Calculated ionisation energy and surface energy of films with (11-20) faces

The following table contains calculated ionisation energy and surface energy for 17 films with (11-20) faces. All calculations used r2SCAN and were run in the unnamed code.

| crystal | crystal structure | film | ionisation energy (eV) | surface energy (J/m²) |
|---|---|---|---|---|
| MgZn3O4(11-20) | R3m | 4.8 Å | 5.8 | 1.274 |
| AlGaO3(11-20) | R-3 | 9.9 Å | 7.3 | 1.943 |
| AlInP2(11-20) | P3m1 | 6.0 Å | 5.8 | 0.800 |
| Al2Ga3SbP4(11-20) | R3m | 3.9 Å | 5.8 | 0.614 |
| Li2SnN2(11-20) | P-3m1 | 6.5 Å | 4.5 | 1.528 |
| In5P3N2(11-20) | R3m | 5.8 Å | 5.2 | 0.692 |
| ZnCdO2(11-20) | P3m1 | 6.7 Å | 5.9 | 0.843 |
| Li2ClF(11-20) | P3m1 | 14.2 Å | 7.7 | -0.055 |
| SiC2(11-20) | P3m1 | 4.4 Å | 5.0 | 2.208 |
| Al2O3(11-20) | R-3c | 7.2 Å | 7.2 | 2.235 |
| BN(11-20) | wurtzite | 7.7 Å | 6.9 | 2.379 |
| KCaCO3F(11-20) | P-6m2 | 12.9 Å | 6.0 | 0.538 |
| LiTaO3(11-20) | R3c | 7.7 Å | 7.3 | 1.540 |
| MgO(11-20) | wurtzite | 5.0 Å | 5.6 | 1.570 |
| MgZn2N2(11-20) | P-3m1 | 6.6 Å | 4.6 | 1.361 |
| CdGeAsP(11-20) | R3m | 4.1 Å | 5.6 | 0.238 |
| ZnAlPS(11-20) | R3m | 5.7 Å | 5.9 | 0.840 |

The ionisation energy ranges from 4.5 eV for Li2SnN2(11-20) to 7.7 eV for Li2ClF(11-20). The surface energy and the ionisation energy do not appear to be correlated in any obvious way for these crystals. Li2SnN2(11-20) and LiTaO3(11-20) have almost the same surface energy (1.528 J/m² and 1.540 J/m²) but clearly different values of ionisation energy (4.5 eV and 7.3 eV).